For 14 crystals that contain lithium, elastic constant C11, density and shear modulus were calculated with vdW-DF-C09 in SIESTA, and the table gives the results.

| crystal | C11 (GPa) | density (g/cm³) | shear modulus (GPa) |
|---|---|---|---|
| LiLa (CsCl type) | 30.8 | 4.4 | 13 |
| Li3Bi (Fm-3m) | 43.2 | 5.0 | 25 |
| Li3Sb (Fm-3m) | 49.6 | 3.4 | 29 |
| LiMg2Ga (Heusler) | 55.9 | 2.8 | 24 |
| Li2Se (antifluorite) | 64.1 | 2.8 | 26 |
| Li3As (Fm-3m) | 64.2 | 2.7 | 36 |
| Li2ZnSnS4 (I-42m) | 65.9 | 3.2 | 19 |
| LiMg2Ag (Heusler) | 67.1 | 3.8 | 29 |
| LiMg2Zn (Heusler) | 76.5 | 2.8 | 39 |
| LiGaGe (half-Heusler) | 92.5 | 4.6 | 38 |
| LiZnP (half-Heusler) | 138.1 | 3.7 | 56 |
| Li2VSbO6 (R-3) | 276.6 | 4.7 | 96 |
| Li2SbPO6 (R-3) | 307.1 | 4.8 | 104 |
| LiZnN (half-Heusler) | 355.0 | 4.9 | 117 |

The highest shear modulus is that of LiZnN, at 117 GPa, and the lowest is that of LiLa, at 13 GPa. As a rule, though not in every case, the crystals with a higher elastic constant C11 also have a higher shear modulus. The tendency fails for Li2ZnSnS4 and Li3Sb: elastic constant C11 65.9 GPa against 49.6 GPa, shear modulus 19 GPa against 29 GPa. The crystal with the higher elastic constant C11, Li2ZnSnS4, has the lower shear modulus. In the series Li3As 36 GPa, Li3Sb 29 GPa, Li3Bi 25 GPa, one element moves down its group and the shear modulus falls each time. The shear modulus averages 76 GPa among the 3 crystals that contain antimony and 38 GPa among the rest.